The table below lists the layer spacing, energy above the bulk, mean nearest-neighbour distance and density of states near the Fermi level of 12 sheets that contain selenium, calculated with PBE+D3(BJ) in the unnamed code.

| crystal | form | layer spacing (Å) | energy above the bulk (J/m²) | mean nearest-neighbour distance (Å) | DOS within 0.2 eV of the Fermi level (states/eV per atom) |
|---|---|---|---|---|---|
| TiSeS | 5 layers | 5.759 | 0.569 | 2.45 | 0.246 |
| TaSn2Se3S3 | 2 layers | 5.897 | 0.395 | 2.57 | 0.211 |
| TiSe2 | 5 layers | 5.901 | 0.627 | 2.54 | 0.308 |
| Ti4TeSe3S4 | 2 layers | 5.926 | 0.556 | 2.46 | 0.275 |
| TaSnSe4 | 3 layers | 5.939 | 0.472 | 2.61 | 0.406 |
| ZrSnSe4 | 4 layers | 6.013 | 0.423 | 2.70 | 0.256 |
| NbW2Se3S3 | 2 layers | 6.120 | 0.640 | 2.45 | 0.408 |
| Hf3SnSe8 | 2 layers | 6.144 | 0.413 | 2.68 | 0.134 |
| HfPtTe2Se2 | 2 layers | 6.272 | 0.564 | 2.62 | 0.231 |
| NbSe2 | 2 layers | 6.337 | 0.585 | 2.60 | 0.893 |
| ZrTeSe | 3 layers | 6.355 | 0.514 | 2.75 | 0.250 |
| ReWSe4 | 3 layers | 6.434 | 0.607 | 2.51 | 0.380 |

There is a general tendency for the density of states near the Fermi level to be higher in crystals with a higher energy above the bulk. One departure from the trend concerns TiSeS and TaSnSe4. With an energy above the bulk of 0.569 J/m², TiSeS lies above TaSnSe4 at 0.472 J/m², but its density of states near the Fermi level, 0.246 states/eV per atom, is lower than that of TaSnSe4, 0.406 states/eV per atom. Of the crystals in the table, NbSe2 has the highest density of states near the Fermi level at 0.893 states/eV per atom, and Hf3SnSe8 the lowest at 0.134 states/eV per atom.